Here I collect 10 films that contain aluminium together with their band gap, electron affinity and ionisation energy. All values come from my own TPSS calculations in VASP 6.6.1. The geometries used here come from an earlier relaxation with PBEsol, which is a different method.

\begin{tabular}{lrrrrr}
\hline
crystal & crystal structure & film & band gap (eV) & electron affinity (eV) & ionisation energy (eV) \\
\hline
AlGa2In2P5(010) & Imm2 & 6.0 Å & 0.254 & 4.9 & 5.17 \\
Al3AsP2(010) & Imm2 & 5.9 Å & 0.236 & 5.2 & 5.39 \\
AlN(10-10) & wurtzite & 13.5 Å & 2.871 & 2.8 & 5.63 \\
AlGaO3(11-20) & R3m & 7.7 Å & 2.333 & 4.4 & 6.75 \\
AlSb(110) & zinc blende & 10.9 Å & 0.514 & 4.4 & 4.88 \\
GaAlP2(11-20) & P3m1 & 5.8 Å & 1.207 & 4.5 & 5.75 \\
AlCoO3(0001) & R-3 & 12.9 Å & 1.106 & 5.0 & 6.13 \\
Al2BSbAs2(100) & Imm2 & 3.9 Å & 1.671 & 3.7 & 5.41 \\
Al2GaAs3(100) & I-4m2 & 8.0 Å & 1.128 & 4.2 & 5.28 \\
AlGaIn3As5(11-20) & R3m & 4.2 Å & 1.704 & 3.5 & 5.24 \\
\hline
\end{tabular}

At one end of the range in band gap stands AlN(10-10) with 2.871 eV, at the other Al3AsP2(010) with 0.236 eV. If I compare two crystals from the table, the one with the larger band gap more often than not has the smaller electron affinity. Compare AlGaO3(11-20) and Al2BSbAs2(100). The band gap is 2.333 eV for AlGaO3(11-20) and 1.671 eV for Al2BSbAs2(100), the electron affinity 4.4 eV and 3.7 eV. Here the crystal with the larger band gap has the larger electron affinity, contrary to the trend. The 3 crystals that contain phosphorus have a mean band gap of 0.566 eV, the others one of 1.618 eV.